The table lists the mean nearest-neighbour distance, band gap and effective hole mass of 10 crystals of four elements. All values were calculated with r2SCAN+D3(BJ) in VASP 6.6.1.

| crystal | mean nearest-neighbour distance (Å) | band gap (eV) | hole mass (mₑ) |
|---|---|---|---|
| ZrTiSe2S2 (P3m1) | 2.535 | 0.34 | 0.2 |
| GeSnSe3S (Pm) | 2.542 | 0.36 | 0.5 |
| In8Te4Se3S (P3m1) | 2.726 | 0.41 | 0.2 |
| BiSbTeSe2 (P2/m) | 2.882 | 0.70 | 0.3 |
| ZrHfSe3S (Cm) | 2.606 | 0.76 | 0.3 |
| WMo3Se2S6 (Pm) | 2.419 | 0.97 | 0.8 |
| W3MoTeS7 (Cm) | 2.424 | 1.04 | 0.8 |
| Mg2In2Te2Se3 (P-3m1) | 2.652 | 1.59 | 0.4 |
| BaCuSF (P4/nmm) | 2.506 | 1.87 | 1.0 |
| LiGeBSe4 (I-4) | 2.175 | 2.14 | 0.6 |

At the top of the range in band gap stands LiGeBSe4, with 2.14 eV. At the bottom stands ZrTiSe2S2, with 0.34 eV. Most crystals with a larger band gap also have a larger effective hole mass. The rule is not strict. Compare ZrHfSe3S with GeSnSe3S. The band gap is larger for ZrHfSe3S (0.76 eV) than for GeSnSe3S (0.36 eV). Still, the effective hole mass of ZrHfSe3S is smaller, at 0.3 mₑ against 0.5 mₑ. The 7 crystals that contain sulfur have a mean band gap of 0.82 eV. For the others, the mean is 1.48 eV.